Crystals that contain fluorine: calculated band gap and formation energy

The table lists the band gap and formation energy of 18 crystals that contain fluorine, calculated with rev-vdW-DF2 in Quantum ESPRESSO. Unlike the other values, the mean atomic mass was not calculated but taken from the formula.

| crystal | mean atomic mass (u) | band gap (eV) | formation energy (eV/atom) |
|---|---|---|---|
| AuAsF4 (Cmmm) | 57.98 | 0.504 | -1.30 |
| CuSn2SbF8 (P4mm) | 47.89 | 1.683 | -1.98 |
| CdSiF6 (P4/mmm) | 31.81 | 0.000 | -2.38 |
| Sn4AsClF4 (Cm) | 66.12 | 0.491 | -1.47 |
| SrSiS2F2 (Pmn2_1) | 36.30 | 2.328 | -2.10 |
| MgPbF4 (Pmn2_1) | 51.25 | 4.518 | -2.91 |
| MoPF (P-6m2) | 48.64 | 0.000 | -0.64 |
| PbF2 (Pnma) | 81.73 | 4.297 | -2.48 |
| SrSnF4 (P4/nmm) | 47.05 | 3.534 | -3.22 |
| SiSnSe2F2 (Pmn2_1) | 57.12 | 1.175 | -1.31 |
| BaGeI2F2 (R-3m) | 83.63 | 1.639 | -1.75 |
| CdSnF4 (R-3m) | 51.19 | 2.123 | -2.29 |
| ScAuH2F2 (R3m) | 46.99 | 0.000 | -1.52 |
| PtAsF (P3m1) | 96.33 | 0.466 | -0.83 |
| WBiF (P-6m2) | 137.27 | 0.000 | 0.03 |
| SnPbF4 (P4/nmm) | 66.98 | 3.419 | -2.42 |
| NaScH2F2 (R3m) | 17.99 | 3.249 | -1.97 |
| SnPbPF (Amm2) | 93.97 | 0.000 | -0.66 |

On the whole, the formation energy is lower where the band gap is larger, although the tendency is not strict. An exception is seen for SiSnSe2F2 and CdSiF6: SiSnSe2F2 has the larger band gap of the two (1.175 eV against 0.000 eV), yet its formation energy is higher (-1.31 eV/atom against -2.38 eV/atom). Averaged over the 4 crystals that contain lead, the band gap is 3.058 eV. For the remaining crystals the average is 1.228 eV.